This table lists the ionisation energy, minimum direct gap and electron affinity of 10 films that contain oxygen, calculated with PBEsol in SIESTA. The crystal structures were relaxed with r2SCAN before these calculations.

```
crystal,crystal structure,film,ionisation energy (eV),minimum direct gap (eV),electron affinity (eV)
BaO2(110),I4/mmm,13.3 Å,2.79,2.2,0.57
ZrSiGe2O8(100),Cmmm,9.3 Å,6.89,1.0,5.92
SiO2(010),Cc,8.7 Å,6.46,1.7,4.79
NaBiO3(11-20),R-3,8.4 Å,6.62,0.9,5.77
ZrSeO(100),P4/nmm,7.3 Å,5.13,1.2,3.93
BaMgC2O6(11-20),R-3m,7.5 Å,6.02,3.9,2.17
Cu2O(111),Pn-3m,4.8 Å,5.20,0.8,4.41
LaLuO3(11-20),P3m1,5.6 Å,3.84,3.3,0.90
Ta2O5(001),C2/c,5.4 Å,7.27,2.8,4.58
ScInO3(11-20),P3m1,11.8 Å,5.11,2.1,2.98
```

The electron affinity ranges from 0.57 eV for BaO2(110) up to 5.92 eV for ZrSiGe2O8(100). There is a general tendency here: the electron affinity is mostly larger where the ionisation energy is higher. Not every pair fits. The ionisation energy of BaMgC2O6(11-20) is higher than that of ZrSeO(100) (6.02 eV against 5.13 eV), and still the electron affinity of BaMgC2O6(11-20) is smaller (2.17 eV against 3.93 eV).